Gap between filled and empty levels and maximum atomic spin moment for point defects in crystals that contain germanium

The following values are calculated, not measured: gap between filled and empty levels and maximum atomic spin moment for 10 point defects in crystals that contain germanium, obtained with PBE in Quantum ESPRESSO 7.5. Before these calculations, the structures were relaxed with a different method, PBEsol.

| crystal | crystal structure | defect | gap between filled and empty levels (eV) | max. spin moment of an atom (μB) |
|---|---|---|---|---|
| Hf5GeN8 | Pm | 12.5% C | 0.9 | 0.452 |
| Si3GeO8 | C2/m | 12.5% N | 0.6 | 0.582 |
| GeTe2O6 | P2_1/c | 8.33% F | 0.6 | 0.114 |
| Si2GeN4 | Cc | N vacancy (site 2 of 4), cell of 27 atoms | 0.1 | 0.086 |
| Si3Ge3N8 | C2 | In-doped, cell of 28 atoms | 0.0 | 0.097 |
| Ti2Pt2SiGe | R3m | Ti-on-Pt antisite (next to 1 Ge, 3 Si and 4 Ti), cell of 24 atoms | 0.0 | 1.003 |
| SiGe | zinc blende | Co-doped, cell of 32 atoms | 0.0 | 0.688 |
| ZrHfGe2O8 | I-4 | Bi-doped, cell of 24 atoms | 0.0 | 0.142 |
| ZnGeO3 | R3c | Zn-on-Ge antisite, cell of 40 atoms | 0.0 | 0.130 |
| Si5GeN8 | I-4 | Bi-doped, cell of 28 atoms | 0.0 | 0.134 |

Within this table, knowing the maximum atomic spin moment of a crystal tells one little about its gap between filled and empty levels. The largest maximum atomic spin moment in the table belongs to the Ti-on-Pt antisite in Ti2Pt2SiGe (1.003 μB), and the smallest to the N vacancy in Si2GeN4 (0.086 μB).